Results for crystals of space group Cmm2 (density and volume per atom)

I calculated the density and volume per atom of 7 crystals of space group Cmm2 with PBE, using VASP, and the values are collected in the table below. The column with the mean atomic mass is taken from the formula, not from the calculations.

| crystal | mean atomic mass (u) | density (g/cm³) | volume per atom (Å³) |
|---|---|---|---|
| MnCoF4 | 31.6 | 4.1 | 12.744 |
| Nb2WMoO8 | 49.5 | 7.0 | 11.675 |
| AlIn3P2N2 | 57.7 | 5.0 | 19.196 |
| Cu2Ag2SO | 65.1 | 5.7 | 19.130 |
| AlIn3As2N2 | 68.7 | 5.6 | 20.388 |
| AlIn3Sb2N2 | 80.4 | 5.8 | 22.845 |
| Zn4CoCuHg4 | 118.6 | 9.5 | 20.834 |

Where the mean atomic mass is higher, the volume per atom is mostly larger as well. One case that goes against this is Nb2WMoO8 and MnCoF4: Nb2WMoO8 has the higher mean atomic mass of the two (49.5 u against 31.6 u), yet its volume per atom of 11.675 Å³ is smaller than the 12.744 Å³ of MnCoF4. The volume per atom ranges from 11.675 Å³ for Nb2WMoO8 up to 22.845 Å³ for AlIn3Sb2N2. When only one element is replaced by the next one down its group, I see the volume per atom increase each time: AlIn3P2N2 19.196 Å³, AlIn3As2N2 20.388 Å³, AlIn3Sb2N2 22.845 Å³.